Using FLEUR with PBEsol, we computed the effective hole mass and band gap of 12 crystals that contain aluminium. The table gives the values.

| crystal | hole mass (mₑ) | band gap (eV) |
|---|---|---|
| Al2InSbP2 (I-4m2) | 0.206 | 0.9 |
| ScAlP2 (P3m1) | 2.282 | 1.6 |
| Al2SbP (P-4m2) | 0.234 | 0.5 |
| ScAlGa2N4 (P-4m2) | 0.904 | 2.2 |
| Na2LiAlH6 (Fm-3m) | 0.629 | 2.5 |
| InAlN2 (R3m) | 0.335 | 0.8 |
| AlInO3 (R3c) | 2.724 | 2.4 |
| Sc2AlGaN4 (P4/mmm) | 0.255 | 0.4 |
| Al5GaN6 (R3) | 0.670 | 3.7 |
| YAlO3 (Imma) | 0.989 | 4.4 |
| YAlN2 (P4/mmm) | 0.225 | 0.5 |
| AlGaO3 (R3c) | 1.507 | 3.9 |

The largest effective hole mass in the table was found for AlInO3, at 2.724 mₑ. The smallest effective hole mass was that of Al2InSbP2, at 0.206 mₑ. In most cases, the crystals with the larger band gap also showed the larger effective hole mass.

Comparing Al5GaN6 with ScAlP2 gave an exception. Al5GaN6 had a larger band gap, 3.7 eV against 1.6 eV, and still an effective hole mass that was smaller, 0.670 mₑ against 2.282 mₑ. The trend also failed for Al2InSbP2 and Sc2AlGaN4. Although Al2InSbP2 had a larger band gap than Sc2AlGaN4 (0.9 eV vs. 0.4 eV), the effective hole mass of Al2InSbP2 (0.206 mₑ) was smaller than that of Sc2AlGaN4 (0.255 mₑ). The mean effective hole mass was 1.740 mₑ among the 3 crystals that contain oxygen and 0.638 mₑ among the rest.